Crystals that contain niobium, calculated mean nearest-neighbour distance, density and formation energy

Calculated values of mean nearest-neighbour distance, density and formation energy for 14 crystals that contain niobium follow. Method: PBEsol. Program: the unnamed code. The mean atomic mass is not calculated but follows from the formula.

```
crystal                mean nearest-neighbour distance (Å)  density (g/cm³)  formation energy (eV/atom)  mean atomic mass (u)
NbRh (P4/mmm)                                         2.77            10.60                     -0.4284                 97.91
Nb3AlC2 (P6_3/mmc)                                    2.29             6.91                     -0.6382                 54.95
TiTaNb2C4 (P4mm)                                      2.17             8.93                     -0.7445                 57.83
NbAl6Mo (Cmmm)                                        2.67             4.78                     -0.3506                 43.84
NbMoN2 (P6_3/mmc)                                     2.19             8.81                     -0.9421                 54.22
Zr4NbN5 (R-3m)                                        2.25             7.61                     -1.7818                 52.78
NbCuN2 (R-3m)                                         1.89             6.29                     -0.5060                 46.12
Ba3SrNb2Al2O12 (I4mm)                                 2.11             6.19                     -3.0123                 46.57
NbAl5Co4 (P4/mmm)                                     2.48             6.28                     -0.5554                 46.35
Ti2NbAl5Co4 (Pm)                                      2.53             5.78                     -0.3320                 46.61
Ta7NbC2N2 (Pm)                                        2.16            14.54                     -0.8152                117.63
NbMoSiC (P3m1)                                        2.29             7.34                     -0.2554                 57.24
TiNbPd14 (Cmmm)                                       2.72            11.55                     -0.3457                101.92
Ca3NbVO8 (Cm)                                         1.89             3.65                     -2.8995                 30.16
```

- The formation energy mostly follows the mean nearest-neighbour distance, being higher in crystals whose mean nearest-neighbour distance is larger.
- Against this, Zr4NbN5 has a larger mean nearest-neighbour distance than NbCuN2 (2.25 Å against 1.89 Å) but a lower formation energy (-1.7818 eV/atom against -0.5060 eV/atom).
- NbMoSiC has the highest formation energy in the table (-0.2554 eV/atom), Ba3SrNb2Al2O12 the lowest formation energy (-3.0123 eV/atom).